For 9 crystals that contain palladium, we calculated the volumes per atom with MACE-MPA-0+D3(BJ) in MACE 0.3.16, and the results are collected below. The mean atomic mass depends only on the formula, so it is not an outcome of the calculations.

```
crystal             mean atomic mass (u)  volume per atom (Å³)
Ba2ZrPdO6 (Fm-3m)                   56.8                  14.1
Rb2PdBr6 (Fm-3m)                    84.1                  31.0
PdPtCl4 (Pc)                        73.9                  22.6
Pd3Sn (Cu3Au type)                 109.5                  16.0
Li2PdO2 (Immm)                      30.5                  10.4
BaSrZrPdO6 (F-43m)                  51.9                  13.7
Li2PdH4 (I4/mmm)                    17.8                   9.0
Rb2Pd3Se4 (Fddd)                    89.6                  26.0
Na4CuPdF8 (P-1)                     29.6                  13.0
```

In this set, Li2PdH4 has the smallest volume per atom, at 9.0 Å³, and Rb2PdBr6 the largest volume per atom, at 31.0 Å³. On the whole, crystals with a larger volume per atom also have a higher mean atomic mass, though the trend is not strict. Comparing Rb2PdBr6 and Pd3Sn shows an exception. The volume per atom is larger for Rb2PdBr6 (31.0 Å³) than for Pd3Sn (16.0 Å³). The mean atomic mass, however, is lower for Rb2PdBr6 (84.1 u) than for Pd3Sn (109.5 u).